The calculated densities of a set of crystals of two elements

Using PBE in VASP, we calculated the densities of 10 crystals of two elements, and the results are collected in the table below. The mean atomic mass in the table is not a calculated result, but follows directly from each formula.

```json
[
  {"crystal": "W3Si (Cu3Au type)", "density (g/cm³)": 15.65, "mean atomic mass (u)": 145},
  {"crystal": "Ta4Ge3 (P6/mmm)", "density (g/cm³)": 13.26, "mean atomic mass (u)": 135},
  {"crystal": "Hf5Te (P4/mmm)", "density (g/cm³)": 10.85, "mean atomic mass (u)": 170},
  {"crystal": "TlB2 (fluorite)", "density (g/cm³)": 7.96, "mean atomic mass (u)": 75},
  {"crystal": "Sb3S (P6_3/mmc)", "density (g/cm³)": 6.58, "mean atomic mass (u)": 99},
  {"crystal": "CdP (WC type)", "density (g/cm³)": 6.16, "mean atomic mass (u)": 72},
  {"crystal": "K2Os (P6/mmm)", "density (g/cm³)": 5.82, "mean atomic mass (u)": 89},
  {"crystal": "CsCd2 (cubic Laves)", "density (g/cm³)": 5.22, "mean atomic mass (u)": 119},
  {"crystal": "BeP (P3_2)", "density (g/cm³)": 2.38, "mean atomic mass (u)": 20},
  {"crystal": "K3F2 (P4/mbm)", "density (g/cm³)": 1.64, "mean atomic mass (u)": 31}
]
```

Where the mean atomic mass is higher, the density is usually higher as well. The comparison of CsCd2 with TlB2 goes against the trend. With 119 u to 75 u, CsCd2 has the higher mean atomic mass, but with 5.22 g/cm³ to 7.96 g/cm³, its density is the lower of the two. Heavier atoms do not guarantee a denser crystal. CsCd2 has them, yet its volume per atom, 38.0 Å³, is enough larger than that of TlB2, 15.7 Å³, to leave it the less dense of the two.